# Values of mean nearest-neighbour distance and layer spacing across sheets that contain phosphorus

This table holds the mean nearest-neighbour distance and layer spacing for 6 sheets that contain phosphorus. None of it is measured: the numbers were computed with LDA, using GPAW 26.7.0.

| crystal | form | mean nearest-neighbour distance (Å) | layer spacing (Å) |
|---|---|---|---|
| SrPbPI | parallel, Pb over Sr | 2.939 | 8.2984 |
| MoPBr | 2 layers | 2.470 | 6.1507 |
| TiPI | 2 layers | 2.532 | 5.9969 |
| CrPI | turned 180°, P over a hollow | 2.448 | 5.7072 |
| BP | 3 layers | 1.837 | 3.5324 |
| B3P2N | 2 layers | 1.580 | 3.3598 |

The mean nearest-neighbour distance and the layer spacing mostly rise together here, with a few crystals out of step. Take TiPI (mean nearest-neighbour distance 2.532 Å, layer spacing 5.9969 Å) and MoPBr (mean nearest-neighbour distance 2.470 Å, layer spacing 6.1507 Å). The first has the larger mean nearest-neighbour distance, but its layer spacing is smaller, which goes against the trend. No crystal in the table has a layer spacing above that of SrPbPI (8.2984 Å) or below that of B3P2N (3.3598 Å). The mean layer spacing is 6.6675 Å among the 3 crystals that contain iodine and 4.3476 Å among the rest.